# Calculated formation energy and mean nearest-neighbour distance of crystals of three elements

I have now computed formation energy and mean nearest-neighbour distance for 11 crystals of three elements with MACE-MPA-0, running MACE, and the results are collected in the following table. The mean atomic mass column is taken from the formulas and not from any of the runs.

```
crystal    structure  formation energy (eV/atom)  mean nearest-neighbour distance (Å)  mean atomic mass (u)
LiGaO2      P4_12_12                     −2.1548                               1.8861                  27.2
MgSnO3        Pca2_1                     −2.1740                               2.0639                  38.2
VCrS4            I-4                     −0.4872                               2.2029                  38.5
Cu2GeS3           Cm                     −0.2693                               2.2454                  49.3
Zr3NbC4         R-3m                     −0.8134                               2.3221                  51.8
CoNi3Si8        Cmmm                     −0.4045                               2.3274                  38.3
CuSbSe2          R3m                     −0.0503                               2.5242                  85.8
Hf3Cr2Al3   P6_3/mcm                     −0.2154                               2.6622                  90.1
Ge2TeS        P4/mmm                     −0.0862                               2.8748                  76.2
Zr4ZnPt         C2/m                     −0.4596                               2.9074                 104.2
Sc2AlBi3       P-6m2                     −0.2991                               3.0148                 124.0
```

On the whole, a higher mean atomic mass is mostly found in the crystals whose mean nearest-neighbour distance is larger. I note an exception in CoNi3Si8 compared with Cu2GeS3: its mean nearest-neighbour distance is larger (2.3274 Å versus 2.2454 Å), while its mean atomic mass is lower (38.3 u versus 49.3 u). Among these results, LiGaO2 has the smallest mean nearest-neighbour distance (1.8861 Å) and Sc2AlBi3 the largest mean nearest-neighbour distance (3.0148 Å).